**Crystals of space group P-4m2: volume per atom and band gap**

The table lists volume per atom and band gap for 18 crystals of space group P-4m2, all calculated with r2SCAN in the unnamed code.

\begin{tabular}{lrr}
\hline
crystal & volume per atom (Å³) & band gap (eV) \\
\hline
AlGaIn2Sb4 & 32.052 & 0.4 \\
SiSn3 & 31.091 & 0.0 \\
Cd2TeS & 30.023 & 0.9 \\
SiGe2Pb & 26.011 & 0.0 \\
La2GaNiSb4 & 25.483 & 0.0 \\
Ca2AgAuSb4 & 25.339 & 0.0 \\
Al3AgP2Te2 & 25.208 & 0.9 \\
Zr2CuSb3 & 22.177 & 0.0 \\
V2AgSb3 & 19.904 & 0.0 \\
ZrSi3O8 & 19.825 & 5.2 \\
HfSi3O8 & 19.684 & 5.3 \\
GeSn4C3 & 18.765 & 0.0 \\
TiSi3O8 & 18.582 & 4.7 \\
Ti2Al2Cu2PdPt & 14.257 & 0.0 \\
Ni2RuSi3 & 13.283 & 0.0 \\
LaNbO4 & 12.608 & 1.7 \\
MoSiC2 & 11.742 & 0.0 \\
VSiC2 & 11.108 & 0.0 \\
\hline
\end{tabular}

Plotted against each other, volume per atom and band gap scatter without a clear trend in this set. GeSn4C3 and TiSi3O8 have nearly the same volume per atom (18.765 Å³ and 18.582 Å³), but their band gap differs clearly: 0.0 eV against 4.7 eV.